# The bulk modulus and band gap of crystals of two elements

Using the unnamed code with r2SCAN+D4, the bulk modulus and band gap were calculated for 8 crystals of two elements, and the results are gathered in the table.

| crystal | bulk modulus (GPa) | band gap (eV) |
|---|---|---|
| SiS2 (Ibam) | 11 | 3.17 |
| AlCl3 (C2/m) | 17 | 5.86 |
| Na2Te (antifluorite) | 21 | 2.69 |
| LaBr3 (P6_3/m) | 30 | 3.58 |
| Li2S (antifluorite) | 43 | 3.87 |
| CoAl (CsCl type) | 203 | 0.00 |
| GeO2 (rutile) | 250 | 2.60 |
| HfO2 (fluorite) | 273 | 4.32 |

Among these crystals, HfO2 has the highest bulk modulus at 273 GPa, while SiS2 has the lowest at 11 GPa. We find no consistent pattern linking the bulk modulus to the band gap in this table.